**The formation energies of crystals of space group P-6m2 that contain germanium from calculation**

Listed in the table are the formation energies of 15 crystals of space group P-6m2 that contain germanium, computed with PBEsol using the Quantum ESPRESSO code. Unlike the other columns, the mean atomic mass needs no calculation of this kind, since it is fixed by the formula.

```
crystal     formation energy (eV/atom)  mean atomic mass (u)
Ge3Pb                             0.19                 106.3
V6GePb                            0.04                  73.2
Ru2GeO                           -0.02                  72.7
Ni4HgGe                          -0.02                  84.7
V6GeSn                           -0.11                  62.1
Pd2IrRuGe2                       -0.22                 108.6
Al2Ni7Ge2                        -0.39                  55.5
HfTiGe2                          -0.46                  92.9
Pd4SiGe                          -0.50                  87.7
CaScGeH                          -0.59                  39.7
Ti4AlGeC2                        -0.84                  39.4
In2CdGeO6                        -1.37                  51.1
KCdGeO3F                         -1.46                  41.6
Ti2GeO3                          -2.16                  36.1
KSrGeO3F                         -2.22                  38.0
```

- The mean atomic mass follows the formation energy fairly well here. In most pairs of crystals, the one with the higher formation energy also has the higher mean atomic mass.
- Not every pair follows this pattern. Compare V6GePb and Pd2IrRuGe2: V6GePb has the higher formation energy, 0.04 eV/atom to -0.22 eV/atom, and still its mean atomic mass, 73.2 u, is lower than the 108.6 u of Pd2IrRuGe2.
- The formation energy is highest for Ge3Pb (0.19 eV/atom) and lowest for KSrGeO3F (-2.22 eV/atom).
- Averaged over the 5 crystals that contain oxygen, the formation energy is -1.45 eV/atom. For the remaining crystals the average is -0.29 eV/atom.